### The density of states near the Fermi level, work function and mean nearest-neighbour distance of films with (10-10) faces

Here we collect 8 films with (10-10) faces and list their density of states near the Fermi level, work function and mean nearest-neighbour distance. All values were calculated with r2SCAN+D3(BJ)-ATM, using the unnamed plane-wave code.

```
crystal             crystal structure                     film  DOS within 0.2 eV of the Fermi level (states/eV per atom)  work function (eV)  mean nearest-neighbour distance (Å)
Pd3PtTe2Se2(10-10)                  –   7 Å, Se at the surface                                                        0.6                5.34                               2.6715
NbS(10-10)                  NiAs type                   14.1 Å                                                        0.6                4.15                               2.4591
MoN(10-10)                   P6_3/mmc                    7.4 Å                                                        0.6                4.77                               2.1106
Ir3W(10-10)                  P6_3/mmc                    9.5 Å                                                        0.6                5.09                               2.6596
Pd3PtTe4(10-10)                     –   7 Å, Te at the surface                                                        0.5                4.80                               2.7160
MgIn5(10-10)                        –  10 Å, In at the surface                                                        0.4                4.12                               3.1036
Ru2B3(10-10)                 P6_3/mmc                   10.0 Å                                                        0.3                5.01                               2.0062
Al3Pt2(10-10)                   P-3m1                   14.6 Å                                                        0.2                4.68                               2.4816
```

Sorting the table by mean nearest-neighbour distance does not put the work function in any recognisable order. Of all the crystals listed, MgIn5(10-10) has the largest mean nearest-neighbour distance (3.1036 Å) and Ru2B3(10-10) the smallest (2.0062 Å).